### Crystals of two elements, calculated maximum atomic spin moment and density of states near the Fermi level

Listed here are 14 crystals of two elements with their maximum atomic spin moment and density of states near the Fermi level. I obtained every value from PBE calculations run in PySCF.

```json
[
  {"crystal": "FeCu3", "structure": "P4/mmm", "max. spin moment of an atom (μB)": 2.749, "DOS within 0.2 eV of the Fermi level (states/eV per atom)": 0.6},
  {"crystal": "TbO", "structure": "rock salt", "max. spin moment of an atom (μB)": 6.199, "DOS within 0.2 eV of the Fermi level (states/eV per atom)": 0.4},
  {"crystal": "NiPt3", "structure": "Cu3Au type", "max. spin moment of an atom (μB)": 0.779, "DOS within 0.2 eV of the Fermi level (states/eV per atom)": 1.6},
  {"crystal": "MnPt3", "structure": "Cu3Au type", "max. spin moment of an atom (μB)": 4.179, "DOS within 0.2 eV of the Fermi level (states/eV per atom)": 0.8},
  {"crystal": "NdO", "structure": "P6_3/mmc", "max. spin moment of an atom (μB)": 3.915, "DOS within 0.2 eV of the Fermi level (states/eV per atom)": 0.8},
  {"crystal": "FePt3", "structure": "Cu3Au type", "max. spin moment of an atom (μB)": 3.461, "DOS within 0.2 eV of the Fermi level (states/eV per atom)": 1.0},
  {"crystal": "VRu", "structure": "CsCl type", "max. spin moment of an atom (μB)": 0.001, "DOS within 0.2 eV of the Fermi level (states/eV per atom)": 1.6},
  {"crystal": "TiW", "structure": "P4/mmm", "max. spin moment of an atom (μB)": 0.338, "DOS within 0.2 eV of the Fermi level (states/eV per atom)": 1.2},
  {"crystal": "DyGa2", "structure": "P6/mmm", "max. spin moment of an atom (μB)": 5.104, "DOS within 0.2 eV of the Fermi level (states/eV per atom)": 0.4},
  {"crystal": "Fe3Si", "structure": "Fm-3m", "max. spin moment of an atom (μB)": 2.628, "DOS within 0.2 eV of the Fermi level (states/eV per atom)": 0.7},
  {"crystal": "Fe3Pb", "structure": "Fm-3m", "max. spin moment of an atom (μB)": 2.699, "DOS within 0.2 eV of the Fermi level (states/eV per atom)": 1.1},
  {"crystal": "ErAs", "structure": "rock salt", "max. spin moment of an atom (μB)": 2.686, "DOS within 0.2 eV of the Fermi level (states/eV per atom)": 5.5},
  {"crystal": "Fe3Sn", "structure": "Fm-3m", "max. spin moment of an atom (μB)": 2.658, "DOS within 0.2 eV of the Fermi level (states/eV per atom)": 0.9},
  {"crystal": "FeRh", "structure": "CsCl type", "max. spin moment of an atom (μB)": 3.236, "DOS within 0.2 eV of the Fermi level (states/eV per atom)": 1.0}
]
```

Of all entries, TbO shows the largest maximum atomic spin moment (6.199 μB) and VRu the smallest (0.001 μB). Where the maximum atomic spin moment is larger, the density of states near the Fermi level tends to be lower. The tendency does not hold for FePt3 and Fe3Si. Although FePt3 has the larger maximum atomic spin moment, 3.461 μB compared with 2.628 μB, its density of states near the Fermi level of 1.0 states/eV per atom is higher than the 0.7 states/eV per atom of Fe3Si. Another case I noted: the maximum atomic spin moment of ErAs is larger than that of TiW (2.686 μB and 0.338 μB), while its density of states near the Fermi level, at 5.5 states/eV per atom, is higher than the 1.2 states/eV per atom I obtained for TiW. With maximum atomic spin moment values of 2.699 μB and 2.686 μB, Fe3Pb and ErAs are almost equal in this respect, yet their density of states near the Fermi level differs clearly: 1.1 states/eV per atom against 5.5 states/eV per atom.